**Calculated lattice parameter c and mean nearest-neighbour distance of crystals of the NiAs type**

The table below gives calculated lattice parameter c and mean nearest-neighbour distance for 9 crystals of the NiAs type, obtained with LDA as implemented in SIESTA 5.4.2.

| crystal | c (Å) | mean nearest-neighbour distance (Å) |
|---|---|---|
| PtPb | 5.4250 | 2.769 |
| PtSb | 5.4249 | 2.739 |
| GaSe | 6.6573 | 2.738 |
| PdSb | 5.5251 | 2.737 |
| GaAs | 6.3450 | 2.658 |
| TiAs | 6.0703 | 2.568 |
| CuSn | 4.9206 | 2.558 |
| OsSi | 5.8372 | 2.428 |
| NbC | 5.2855 | 2.216 |

Sorting by lattice parameter c does not bring the values of mean nearest-neighbour distance into any recognisable order. PtPb has the largest mean nearest-neighbour distance of all entries, at 2.769 Å. At the other end is NbC, with 2.216 Å.